Crystals that contain strontium compared by band gap and effective electron mass

The table below lists the band gap and effective electron mass of 9 crystals that contain strontium, as calculated with r2SCAN in VASP. The calculations use structures that had previously been relaxed with PBEsol. The mean atomic mass is not a result of the calculations. It follows directly from the chemical formula.

| crystal | mean atomic mass (u) | band gap (eV) | electron mass (mₑ) |
|---|---|---|---|
| NaSrSb (P-62m) | 77.46 | 1.42 | 0.264 |
| Sr3Hf2SnO9 (Cmmm) | 58.84 | 4.73 | 0.455 |
| Sr3HfSnO7 (I4mm) | 56.00 | 3.81 | 0.463 |
| BaSrHf2O6 (I-42m) | 67.79 | 4.49 | 0.639 |
| Sr4ZrHf3O12 (P4/m) | 58.46 | 4.57 | 0.658 |
| Sr2HfTiO6 (P4/m) | 49.76 | 2.91 | 0.711 |
| Sr2ZrHfO6 (Amm2) | 54.09 | 4.20 | 0.716 |
| Ba2SrTi3O9 (Amm2) | 43.32 | 2.50 | 0.722 |
| SrHfTiPbO6 (Pmmm) | 61.72 | 2.68 | 0.775 |

Knowing the band gap of a crystal in this table tells us little about its effective electron mass. Looking down the column for band gap, we find the largest value for Sr3Hf2SnO9 (4.73 eV) and the smallest for NaSrSb (1.42 eV). The mean band gap is 2.70 eV for the 3 crystals that contain titanium and 3.87 eV for the rest of the table.